### Computed mean nearest-neighbour distance and density for crystals of space group P6/mmm

We computed the mean nearest-neighbour distance and density of 8 crystals of space group P6/mmm at the PBEsol level in VASP, and the table gathers the values. The mean atomic mass in the table is not a calculated quantity. It follows directly from the chemical formula.

| crystal | mean atomic mass (u) | mean nearest-neighbour distance (Å) | density (g/cm³) |
|---|---|---|---|
| Mg2AlB6 | 15.6 | 1.98 | 2.855 |
| LuCo5 | 78.3 | 2.45 | 10.134 |
| LuRu3Si2 | 89.1 | 2.52 | 9.548 |
| LaMn2Ni3 | 70.8 | 2.53 | 8.020 |
| LaIr3Ge2 | 143.5 | 2.63 | 13.662 |
| CaAg5 | 96.6 | 2.84 | 7.981 |
| NaAu5 | 168.0 | 2.84 | 13.971 |
| LaAu2 | 177.6 | 2.90 | 12.665 |

As a rule, though not a strict one, the mean nearest-neighbour distance increases along with the mean atomic mass. Compare LuCo5 and LaMn2Ni3. LuCo5 has the higher mean atomic mass, 78.3 u against 70.8 u, yet the mean nearest-neighbour distance of LuCo5, at 2.45 Å, is smaller than the 2.53 Å of LaMn2Ni3.